Mean nearest-neighbour distance, elastic constant C33, maximum zone-centre phonon frequency without LO shift and bulk modulus of crystals that contain iodine

Calculations with PBEsol in VASP were carried out for 10 crystals that contain iodine. The table lists the resulting mean nearest-neighbour distance, elastic constant C33, maximum zone-centre phonon frequency without LO shift and bulk modulus.

| crystal | structure | mean nearest-neighbour distance (Å) | C33 (GPa) | max. phonon at Γ, no LO shift (cm⁻¹) | bulk modulus (GPa) |
|---|---|---|---|---|---|
| LaI3 | P6_3/m | 3.273 | 43 | 121.59 | 25.00 |
| La2I3Br3 | P-6 | 3.164 | 51 | 144.66 | 28.12 |
| Ca2SbI | P3m1 | 3.079 | 51 | 212.46 | 27.51 |
| Cs2Cd2I3Br3 | R-3m | 3.070 | 38 | 154.69 | 25.68 |
| AgI | wurtzite | 2.791 | 48 | 123.86 | 34.14 |
| RbICl2 | R-3m | 2.782 | 15 | 262.62 | 11.69 |
| CaIF | P4/nmm | 2.649 | 17 | 330.46 | 21.05 |
| Cd2PI | P3m1 | 2.593 | 34 | 300.27 | 28.27 |
| Na3Ag3I2O2 | P-4m2 | 2.452 | 76 | 395.55 | 46.15 |
| AgIO4 | I4_1/a | 1.925 | 65 | 722.38 | 58.63 |

AgIO4 came out with the highest bulk modulus, 58.63 GPa. At the other end, RbICl2 gave 11.69 GPa. Crystals with a higher elastic constant C33 generally had a higher bulk modulus as well.

The trend did not hold for LaI3 compared with Cd2PI. Although LaI3 had the higher elastic constant C33 (43 GPa versus 34 GPa), its bulk modulus (25.00 GPa) was lower than that of Cd2PI (28.27 GPa). Of the entries, 3 contain silver. Their mean bulk modulus was 46.31 GPa, against 23.90 GPa for the others.